Here are 6 point defects in crystals that contain cadmium. For each I give the defect formation energy and maximum gap near the Fermi level as I calculated them at the PBEsol level with GPAW.

```
crystal	crystal structure	defect	defect formation energy (eV)	max. gap near the Fermi level (eV)
MgZn2CdO4	R3m	O vacancy (next to 1 Cd and 3 Mg), cell of 31 atoms	4.6	1.03
ZnCdSe2	R3m	Se vacancy (next to 3 Cd and 1 Zn), +2% biaxial strain in the (0001) plane, cell of 27 atoms	2.4	1.28
Cd6TeSe2S3	Cm	Te interstitial, cell of 37 atoms	1.8	0.42
ZnCdSeS	P3m1	H interstitial, cell of 37 atoms	1.7	0.54
MgCd3Te2Se2	Pm	Te interstitial, cell of 33 atoms	1.4	0.55
CdHg2Te2Se	P3m1	Te interstitial, cell of 25 atoms	1.3	0.38
```

The O vacancy in MgZn2CdO4 comes out on top in defect formation energy at 4.6 eV, while the Te interstitial in CdHg2Te2Se sits at the bottom with 1.3 eV. I see a general trend: a higher defect formation energy usually comes with a larger maximum gap near the Fermi level. Compare the Te interstitial in Cd6TeSe2S3 with the Te interstitial in MgCd3Te2Se2. The defect formation energy of the Te interstitial in Cd6TeSe2S3 is 1.8 eV, that of the Te interstitial in MgCd3Te2Se2 1.4 eV, but the maximum gap near the Fermi level of the Te interstitial in Cd6TeSe2S3, 0.42 eV, is smaller than that of the Te interstitial in MgCd3Te2Se2, 0.55 eV.